### Table of densities of states near the Fermi level for crystals of space group R-3m

Here we collect the densities of states near the Fermi level of 10 crystals of space group R-3m. The values come from calculations with LDA (VWN), run in FLEUR MaX-R8.1. Before these calculations, the structures were relaxed with a different method, PBEsol. The mean atomic mass is set by the formula of each crystal. The calculations do not affect it.

| crystal | DOS within 0.2 eV of the Fermi level (states/eV per atom) | mean atomic mass (u) |
|---|---|---|
| Li2Si | 0.18 | 14.0 |
| ZrTi2WC4 | 0.29 | 52.4 |
| MnCoNi6 | 1.44 | 58.3 |
| TiTaC2 | 0.30 | 63.2 |
| ZrTaC2 | 0.29 | 74.0 |
| Ni4CuAgSn2 | 0.52 | 80.5 |
| Cd5TeS4 | 0.15 | 81.8 |
| CuPTe2 | 0.36 | 87.4 |
| HfTaC2 | 0.28 | 95.9 |
| Co3Pb2 | 1.47 | 118.2 |

In this table, the density of states near the Fermi level of Co3Pb2 is the highest, at 1.47 states/eV per atom. That of Cd5TeS4 is the lowest, at 0.15 states/eV per atom. We find no clear link between the density of states near the Fermi level and the mean atomic mass here. The series TiTaC2 0.30 states/eV per atom, ZrTaC2 0.29 states/eV per atom, HfTaC2 0.28 states/eV per atom changes one element down a group. Its density of states near the Fermi level goes down at each step.